For 8 crystals that contain cadmium, density and maximum zone-centre phonon frequency without LO shift were computed with LAMMPS at the Stillinger-Weber level and are collected below.

<table>
<tr><th>crystal</th><th>structure</th><th>density (g/cm³)</th><th>max. phonon at Γ, no LO shift (cm⁻¹)</th></tr>
<tr><td>ZnCd2SeS2</td><td>I-4m2</td><td>5.0</td><td>433.03</td></tr>
<tr><td>Zn3CdTe2Se2</td><td>P-4m2</td><td>5.6</td><td>318.17</td></tr>
<tr><td>ZnCdTeSe</td><td>R3m</td><td>5.7</td><td>301.34</td></tr>
<tr><td>Zn4Cd4Te7S</td><td>Cm</td><td>5.7</td><td>391.01</td></tr>
<tr><td>Cd2TeSe</td><td>Pmn2_1</td><td>5.8</td><td>245.68</td></tr>
<tr><td>CdHg2Se3</td><td>Imm2</td><td>7.4</td><td>239.83</td></tr>
<tr><td>CdHg2Se3</td><td>P3m1</td><td>7.4</td><td>248.35</td></tr>
<tr><td>CdHg3Te4</td><td>P-4m2</td><td>7.5</td><td>192.65</td></tr>
</table>

Maximum zone-centre phonon frequencies without LO shift range from 192.65 cm⁻¹ for CdHg3Te4 to 433.03 cm⁻¹ for ZnCd2SeS2. A higher maximum zone-centre phonon frequency without LO shift mostly goes with a lower density, though not in every case. An exception is Zn4Cd4Te7S, whose maximum zone-centre phonon frequency without LO shift of 391.01 cm⁻¹ exceeds that of Zn3CdTe2Se2 (318.17 cm⁻¹), yet whose density (5.7 g/cm³) is higher than that of Zn3CdTe2Se2 (5.6 g/cm³). Nearly the same maximum zone-centre phonon frequency without LO shift (245.68 cm⁻¹, 248.35 cm⁻¹) does not imply similar density, as Cd2TeSe (5.8 g/cm³) and CdHg2Se3 (P3m1) (7.4 g/cm³) show. Among the 4 crystals that contain zinc, the mean maximum zone-centre phonon frequency without LO shift is 360.89 cm⁻¹. For all others it is 231.63 cm⁻¹.